The table below contains 18 crystals of space group P4/mmm, together with their mean nearest-neighbour distance, density of states near the Fermi level, formation energy and density as calculated in VASP with r2SCAN-L.

| crystal | mean nearest-neighbour distance (Å) | DOS within 0.2 eV of the Fermi level (states/eV per atom) | formation energy (eV/atom) | density (g/cm³) |
|---|---|---|---|---|
| Nb3AlCu2 | 2.7676 | 0.669 | −0.07 | 7.72 |
| Ti2CuW | 2.7063 | 1.012 | −0.05 | 9.30 |
| FeNi | 2.5037 | 0.597 | −0.07 | 8.51 |
| Ti3AlCu2 | 2.7074 | 1.057 | −0.18 | 5.57 |
| SrCuO2 | 2.1266 | 0.186 | −1.90 | 5.71 |
| VGa | 2.6368 | 0.734 | −0.20 | 7.26 |
| Al3RhIr2 | 2.5928 | 0.241 | −1.01 | 11.67 |
| Pd4SiGe | 2.4884 | 0.346 | −0.46 | 8.96 |
| SrAgO2 | 2.2565 | 0.163 | −1.66 | 6.30 |
| AlCu2Mo3 | 2.6550 | 0.585 | 0.11 | 8.58 |
| CaMnO2 | 2.0715 | 0.234 | −2.44 | 4.40 |
| CaCuO2 | 2.0675 | 0.182 | −1.97 | 4.80 |
| Sc3AlCu2 | 2.8141 | 0.632 | −0.35 | 4.50 |
| Ru4SiGe | 2.4411 | 1.322 | 0.07 | 9.12 |
| Ta2VMo3 | 2.7389 | 0.762 | −0.14 | 12.07 |
| Al3RhRu2 | 2.5783 | 0.609 | −0.83 | 7.99 |
| Pt4SiGe | 2.4966 | 0.273 | −0.50 | 14.85 |
| TiTa2Mo3 | 2.7754 | 1.181 | −0.12 | 11.68 |

The density of states near the Fermi level broadly follows the mean nearest-neighbour distance: where the mean nearest-neighbour distance is larger, the density of states near the Fermi level is mostly higher too. An exception is found in AlCu2Mo3 and Ru4SiGe: although the mean nearest-neighbour distance of AlCu2Mo3 is larger (2.6550 Å against 2.4411 Å), its density of states near the Fermi level is lower than that of Ru4SiGe (0.585 states/eV per atom against 1.322 states/eV per atom). The tendency is also not followed by Sc3AlCu2 relative to Ti2CuW. At 2.8141 Å, the mean nearest-neighbour distance of Sc3AlCu2 is larger than that of Ti2CuW (2.7063 Å), whereas the density of states near the Fermi level of Sc3AlCu2, at 0.632 states/eV per atom, is lower than that of Ti2CuW, at 1.012 states/eV per atom. Among these crystals, the mean nearest-neighbour distance of Sc3AlCu2 is the largest, at 2.8141 Å. That of CaCuO2 is the smallest, at 2.0675 Å. For Nb3AlCu2 and TiTa2Mo3, the mean nearest-neighbour distance is nearly equal (2.7676 Å and 2.7754 Å), while the density of states near the Fermi level differs markedly (0.669 states/eV per atom and 1.181 states/eV per atom).